Calculated mean nearest-neighbour distance, ionisation energy and electron affinity for films that contain oxygen

For 7 films that contain oxygen we have calculated the mean nearest-neighbour distance, ionisation energy and electron affinity with PBE+D3(BJ), using CP2K 2026.2, and the results are collected in the following table.

```
crystal       crystal structure   film  mean nearest-neighbour distance (Å)  ionisation energy (eV)  electron affinity (eV)
SrCuO2(001)                Cmcm  3.9 Å                                 2.00                     4.2                    3.77
Zn3SO2(100)                Imm2  6.9 Å                                 1.99                     6.0                    4.19
LiGaO2(110)              P4/mmm  8.5 Å                                 1.97                     5.7                    5.03
TeO2(001)              P4_32_12  9.3 Å                                 1.95                     5.5                    3.33
ZnO(10-10)             wurtzite  8.4 Å                                 1.92                     5.9                    4.84
AlGaO3(0001)                R-3  8.8 Å                                 1.87                     6.6                    3.08
GeO2(0001)               P3_121  5.8 Å                                 1.71                     8.1                    6.07
```

In most cases, a crystal with a larger mean nearest-neighbour distance has a lower ionisation energy, though this should be read as a tendency rather than a strict rule. The tendency does not hold for Zn3SO2(100) and TeO2(001). With a larger mean nearest-neighbour distance (1.99 Å against 1.95 Å), Zn3SO2(100) still has a higher ionisation energy (6.0 eV against 5.5 eV).